Results for sheets that contain selenium, mean nearest-neighbour distance, interlayer binding energy and layer spacing

Calculated mean nearest-neighbour distance, interlayer binding energy and layer spacing are given for 17 sheets that contain selenium. The calculations were done with PET-OMAD-S+D3(BJ) in UPET.

| crystal | form | mean nearest-neighbour distance (Å) | binding energy of the two layers (J/m²) | layer spacing (Å) |
|---|---|---|---|---|
| GaInTeSe | parallel, Se over Ga | 2.6095 | 0.502 | 8.0439 |
| ZrSeS | turned 180°, S over Se | 2.5739 | 0.470 | 6.2742 |
| ZnSnSe2 | parallel, Se over a hollow | 2.5277 | 0.536 | 7.6159 |
| In2SeS | parallel, S over Se | 2.5667 | 0.300 | 8.6782 |
| Al2SeS | parallel, Se over Al | 2.3697 | 0.417 | 7.7757 |
| ScSbTe2Se | turned 180°, Se over a deeper Te | 2.8124 | 0.668 | 9.7331 |
| Y2Te2Se | turned 180°, Te over Te | 2.9270 | 0.436 | 10.3719 |
| InSe | parallel, Se over Se | 2.6251 | 0.318 | 8.8063 |
| ScBiTeSe2 | parallel, Te over Sc | 2.7909 | 0.711 | 9.5922 |
| PtSe2 | parallel, Se over Pt | 2.4861 | 0.787 | 5.1811 |
| GaSe | turned 180°, Se over Se | 2.4286 | 0.330 | 8.3369 |
| Bi2Te2Se | parallel, Te over Se | 3.0117 | 0.675 | 9.7534 |
| Sb2TeSe2 | parallel, Se over Se | 2.8391 | 0.395 | 10.3379 |
| Sb2TeSeS | parallel, Te over Se | 2.8258 | 0.677 | 9.3772 |
| MoSe2 | parallel, Se over Se | 2.5027 | 0.580 | 6.8008 |
| SiSeS | parallel, Se over S | 2.3512 | 0.346 | 6.3083 |
| SnSeS | turned 180°, S over Se | 2.6126 | 0.317 | 6.5075 |

At the top of the range in interlayer binding energy stands PtSe2, with 0.787 J/m². At the bottom stands In2SeS, with 0.300 J/m². Between mean nearest-neighbour distance and interlayer binding energy, no clear connection appears in this table. Nearly equal mean nearest-neighbour distance does not mean equal interlayer binding energy here. Sb2TeSe2 has 2.8391 Å and 0.395 J/m². Sb2TeSeS has 2.8258 Å and 0.677 J/m².